Calculations with SevenNet-l3i5, run in SevenNet, supplied the formation energy and volume per atom of the 14 crystals of space group I4/mcm collected in the table below.

```
crystal  formation energy (eV/atom)  volume per atom (Å³)
LuAlO3                       -3.272                  9.96
YAlO3                        -3.265                 10.35
HfPbO3                       -2.566                 14.16
AlInO3                       -2.098                 10.14
CaOsO3                       -1.688                 11.91
CaIrO3                       -1.569                 11.93
Hf2Si                        -0.741                 18.73
Mo5SiB2                      -0.444                 12.77
Mo2B                         -0.352                 12.32
W2B                          -0.300                 12.49
WP2                          -0.298                 14.64
Ta2Ni                        -0.251                 15.74
TiRu2                        -0.035                 15.11
CuBi2                         0.153                 24.49
```

In most cases, the crystals with the larger volume per atom are also the ones with the higher formation energy. Not every crystal follows suit. Although HfPbO3 exceeds CaIrO3 in volume per atom, with 14.16 Å³ against 11.93 Å³, its formation energy of -2.566 eV/atom is lower than that of CaIrO3, which is -1.569 eV/atom. Averaged over the 3 crystals that contain aluminium, the formation energy comes to -2.878 eV/atom. The remaining crystals average -0.736 eV/atom. At one end of the range stands CuBi2, whose formation energy of 0.153 eV/atom is the highest here. At the other end is LuAlO3, with -3.272 eV/atom.